The table covers 14 crystals of space group I4/mmm. Their density, formation energy and volume per atom were not measured but calculated, using PBE as implemented in CP2K.

| crystal | density (g/cm³) | formation energy (eV/atom) | volume per atom (Å³) |
|---|---|---|---|
| ZrHf4C5 | 11.53 | −1.048 | 12.459 |
| Hf3Nb2C5 | 10.82 | −0.888 | 11.992 |
| Lu4Sb2O | 9.84 | −1.281 | 23.122 |
| Hg5Te4S | 9.11 | −0.006 | 28.171 |
| CoPt2Si6 | 7.55 | −0.403 | 15.094 |
| CaPd2Ge2 | 6.73 | −0.686 | 19.659 |
| BaNi2As2 | 6.49 | −0.626 | 20.702 |
| Al4Pt | 6.36 | −0.376 | 15.825 |
| La3Te2S | 6.15 | −1.725 | 31.698 |
| Y4Sb2O | 5.93 | −1.468 | 24.611 |
| PbSb2As2O9 | 5.52 | −0.804 | 16.010 |
| Zn4PbS5 | 5.45 | −0.445 | 19.154 |
| CoPd2Si6 | 5.40 | −0.243 | 15.048 |
| Na2HgS2 | 3.83 | −0.800 | 26.931 |

At the two ends of the range of formation energy stood Hg5Te4S with −0.006 eV/atom and La3Te2S with −1.725 eV/atom. No clear connection between the formation energy and the volume per atom appeared in these data.